Films with (11-20) faces: band gap, ionisation energy and electron affinity

Here we look at 15 films with (11-20) faces. For each one, HSE03 calculations in VASP gave the band gap, ionisation energy and electron affinity shown in the table. Before these calculations, the structures had been relaxed with a different method, PBE.

```
crystal           crystal structure             film  band gap (eV)  ionisation energy (eV)  electron affinity (eV)
BeSe(11-20)                wurtzite           11.0 Å            3.8                    6.52                    2.71
Al2AsP(11-20)                   R3m            9.9 Å            1.4                    5.84                    4.47
In2PN(11-20)                   P3m1            3.9 Å            2.2                    5.80                    3.59
Al5As4P(11-20)                  R3m            8.0 Å            1.7                    5.79                    4.09
MgSnN2(11-20)                  P3m1            6.9 Å            1.1                    5.76                    4.61
GaInAs2(11-20)                 P3m1            6.3 Å            1.3                    5.53                    4.21
SiC(11-20)                    P-6m2            9.3 Å            1.2                    5.36                    4.20
LaAuO2(11-20)                  R-3m            7.8 Å            3.4                    5.06                    1.68
Si3Sn(11-20)                   P3m1  8.1 Å, H-capped            2.0                    5.06                    3.07
Pb5TeS4(11-20)                 R-3m            8.6 Å            1.7                    4.98                    3.27
SiGe(11-20)                    P3m1  7.9 Å, H-capped            1.7                    4.95                    3.24
SnPbSeS(11-20)                  R3m            8.5 Å            1.4                    4.79                    3.42
SnPb2TeS2(11-20)               P3m1            6.5 Å            0.8                    4.57                    3.81
TiSiC2(11-20)                   R3m            8.0 Å            1.2                    4.53                    3.31
HfSiC2(11-20)                  P3m1            6.7 Å            1.5                    4.09                    2.63
```

Where the band gap is larger, the electron affinity is usually smaller. HfSiC2(11-20) and In2PN(11-20) break the rule: In2PN(11-20) has a larger band gap (2.2 eV against 1.5 eV) and still a larger electron affinity (3.59 eV against 2.63 eV). Likewise, Al2AsP(11-20) has a larger band gap than SnPb2TeS2(11-20) (1.4 eV and 0.8 eV), while its electron affinity is larger (4.47 eV and 3.81 eV). The band gap ranges from 0.8 eV for SnPb2TeS2(11-20) up to 3.8 eV for BeSe(11-20).